Band gaps of crystals of three elements

Calculated with optB88-vdW in Quantum ESPRESSO 7.5: band gaps of 8 crystals of three elements. Structures come from an earlier relaxation with PBEsol. No calculation went into the mean atomic mass. It is taken from the formula.

| crystal | mean atomic mass (u) | band gap (eV) |
|---|---|---|
| GaAl3As4 (Pmm2) | 56 | 1.378 |
| TiNb5N6 (P-6m2) | 50 | 0.000 |
| TaNbO5 (Pmn2_1) | 51 | 2.156 |
| Ru3Mo3P2 (Pm) | 82 | 0.000 |
| ZrNb5N6 (P-6m2) | 53 | 0.000 |
| Ru2Mo3N5 (P-6m2) | 56 | 0.000 |
| HfSn3O8 (Cmmm) | 55 | 1.947 |
| LaCO (C2/m) | 56 | 3.062 |

Of the crystals listed, 3 contain oxygen. For them the band gap averages 2.388 eV. The remaining crystals average 0.276 eV. In this table, band gap and mean atomic mass show no clear relation.